Table of distance to the site's neighbours and change in volume per atom for point defects in crystals that contain gallium

This entry collects distance to the site's neighbours and change in volume per atom for 10 point defects in crystals that contain gallium. None of the values is measured: I calculated all of them in tblite 0.8.0 with GFN1-xTB.

```
crystal	crystal structure	defect	mean distance to neighbours (Å)	change in volume (%)
Ga4InAs5	I-4	25% Be	2.280	-7.43
Ga4As3P	Cm	12.5% Si	2.373	0.67
Ga3AlAs4	Amm2	P-doped, cell of 32 atoms	2.440	-0.49
Ga3InAs4	P-43m	Mg-doped, cell of 32 atoms	2.473	-0.81
Al3Ga3AsP5	Cm	Zn-doped, cell of 24 atoms	2.519	0.69
AlGa3InAs5	R3m	Sn-doped, cell of 30 atoms	2.666	0.88
AlGa4As5	Imm2	Sn-doped, cell of 30 atoms	2.697	1.12
AlGa2As2P	Pm	Te-doped, cell of 24 atoms	2.703	4.55
AlGa2AsP2	P3m1	Te-doped, cell of 24 atoms	2.704	4.50
Ga5SbAs4	Cm	Te-doped, cell of 30 atoms	2.753	3.06
```

Where one crystal has a larger change in volume per atom than another, its distance to the site's neighbours is usually larger too. The distance to the site's neighbours of Ga4As3P with 12.5% Si is smaller than that of Mg-doped Ga3InAs4 (2.373 Å against 2.473 Å), even though Ga4As3P with 12.5% Si has the larger change in volume per atom (0.67 % against -0.81 %).